We calculate the effective electron mass and minimum direct gap of 14 crystals that contain phosphorus with LAK, running VASP, and collect the results in this table. All structures use geometries that PBEsol relaxed beforehand. The mean atomic mass does not come from the calculations. It follows directly from the formula.

<table>
<tr><th>crystal</th><th>structure</th><th>electron mass (mₑ)</th><th>mean atomic mass (u)</th><th>minimum direct gap (eV)</th></tr>
<tr><td>AlIn6As2P5</td><td>R3m</td><td>0.114</td><td>73</td><td>1.4</td></tr>
<tr><td>Ga3In4AsP6</td><td>R3m</td><td>0.144</td><td>66</td><td>1.1</td></tr>
<tr><td>Ag3PS4</td><td>Pmn2_1</td><td>0.275</td><td>60</td><td>1.8</td></tr>
<tr><td>NaAg2PS4</td><td>I-42m</td><td>0.301</td><td>50</td><td>2.7</td></tr>
<tr><td>Ta2BiPTe4O4</td><td>Cm</td><td>0.358</td><td>98</td><td>0.5</td></tr>
<tr><td>Al4InAs3P2</td><td>R3m</td><td>0.361</td><td>51</td><td>2.0</td></tr>
<tr><td>Al5SbAs2P2</td><td>R3m</td><td>0.367</td><td>47</td><td>1.3</td></tr>
<tr><td>AlGa2AsP2</td><td>P3m1</td><td>0.419</td><td>51</td><td>2.2</td></tr>
<tr><td>Li4PCl</td><td>R-3m</td><td>0.426</td><td>16</td><td>1.3</td></tr>
<tr><td>CsPH2O4</td><td>P2_1/m</td><td>0.461</td><td>29</td><td>5.9</td></tr>
<tr><td>Ca3SbPO8</td><td>R3m</td><td>0.481</td><td>31</td><td>4.0</td></tr>
<tr><td>NaLiAsPN4</td><td>I-4</td><td>0.539</td><td>24</td><td>5.3</td></tr>
<tr><td>ZnP4</td><td>P4_12_12</td><td>0.604</td><td>38</td><td>1.2</td></tr>
<tr><td>Ca6As3P</td><td>R-3m</td><td>0.648</td><td>50</td><td>1.4</td></tr>
</table>

Ca6As3P has the largest effective electron mass in the table, at 0.648 mₑ, and AlIn6As2P5 has the smallest, at 0.114 mₑ. Crystals with a higher mean atomic mass mostly have a smaller effective electron mass. The tendency does not hold for Ca6As3P and Li4PCl. Although Ca6As3P has a higher mean atomic mass (50 u, against 16 u for Li4PCl), its effective electron mass of 0.648 mₑ is larger than the 0.426 mₑ of Li4PCl. Averaged over the 3 crystals that contain indium, the effective electron mass comes to 0.206 mₑ. The other crystals give a mean of 0.444 mₑ. AlGa2AsP2 and Ca6As3P match closely in mean atomic mass (51 u against 50 u) and still differ clearly in effective electron mass (0.419 mₑ against 0.648 mₑ).